Using HSE06 in the unnamed plane-wave code, we computed the band gap and bulk modulus of 9 crystals that contain barium. The table summarizes what came out.

| crystal | structure | band gap (eV) | bulk modulus (GPa) |
|---|---|---|---|
| BaCaLi2Bi2 | P-3m1 | 0.69 | 32.08 |
| BaSrCa2Sb2O | Imm2 | 1.35 | 37.50 |
| BaMgSi3 | I-4m2 | 0.00 | 51.71 |
| BaIn2AuGe | I4mm | 0.00 | 53.14 |
| BaAl2AuGe | I4mm | 0.00 | 67.03 |
| BaSr3CaO5 | Cm | 4.11 | 90.06 |
| BaSrZrPdO6 | F-43m | 3.04 | 173.89 |
| BaCaAlRuO6 | F-43m | 1.83 | 185.32 |
| KBaTa2O6 | Fm-3m | 0.00 | 205.66 |

In this table, band gap and bulk modulus show no clear relation to each other. For the 3 crystals that contain strontium, the mean band gap comes to 2.83 eV. For all others it comes to 0.42 eV.